### Surface energy, density of states near the Fermi level and work function of films with (100) faces

Listed below are 12 films with (100) faces together with their surface energy, density of states near the Fermi level and work function, as obtained from calculations with PBE in CP2K.

```
crystal,crystal structure,film,surface energy (J/m²),DOS within 0.2 eV of the Fermi level (states/eV per atom),work function (eV)
CoWP(100),Pnma,8.7 Å,2.91,0.81,5.0
CoSbS(100),Pmn2_1,7.3 Å,1.02,0.81,4.7
ZrAl3(100),I4/mmm,4.0 Å,1.71,0.67,4.1
MoP2(100),C2/m,11.1 Å,1.47,0.39,4.7
Au3Pd(100),C2/m,4.7 Å,0.99,0.45,5.4
TiPtSi2(100),Pmn2_1,5.3 Å,1.73,0.96,4.5
LaAl3Ag(100),I4mm,6.6 Å,1.12,0.53,3.7
VRuN(100),I-4m2,6.1 Å,1.54,0.89,4.2
TaWSi2Ge2(100),C2/m,4.1 Å,1.57,0.85,4.4
TiMoSi2(100),Pmn2_1,5.9 Å,1.91,0.76,4.5
Nb3B2(100),P4/mbm,9.3 Å,3.16,0.54,4.0
ZrTa5C6(100),C2/m,4.8 Å,3.74,0.65,4.3
```

For the crystals considered here, the surface energy and the density of states near the Fermi level vary largely independently of each other.